## Calculated net spin moment per atom, density of states near the Fermi level and degree of spin polarisation near the Fermi level of crystals that contain carbon

For 6 crystals that contain carbon I ran LAK calculations in VASP. The table shows the resulting net spin moment per atom, density of states near the Fermi level and degree of spin polarisation near the Fermi level. For the structures I used r2SCAN relaxations done in advance, with a different method from the one used here. The mean atomic mass column comes straight from the chemical formula, not from the calculations.

```
crystal              net moment per atom (μB)  DOS within 0.2 eV of the Fermi level (states/eV per atom)  degree of spin polarisation (%)  mean atomic mass (u)
VSi4C5 (R3m)                             0.10                                                        0.1                            86.09                 22.33
Mg2Fe3Co3C2 (P-4m2)                      1.14                                                        0.6                            44.82                 41.70
Mn4AsC2Cl (P-6m2)                        1.44                                                        0.5                            21.07                 44.27
Fe4AsC2Cl (P-6m2)                        0.96                                                        0.5                            17.95                 44.72
TiTa2Cr2C5 (I4/mmm)                      0.50                                                        0.3                            59.04                 57.38
Mg2Co3Pt3C2 (P-4m2)                      0.54                                                        0.3                            24.53                 83.47
```

Crystals with a higher degree of spin polarisation near the Fermi level mostly have a smaller net spin moment per atom, though not in every case. I'd point to Mg2Fe3Co3C2 and Fe4AsC2Cl as one exception. The degree of spin polarisation near the Fermi level is 44.82 % for Mg2Fe3Co3C2 and 17.95 % for Fe4AsC2Cl, while the net spin moment per atom is 1.14 μB for Mg2Fe3Co3C2 and 0.96 μB for Fe4AsC2Cl, so the net spin moment per atom of Mg2Fe3Co3C2 is larger despite its higher degree of spin polarisation near the Fermi level.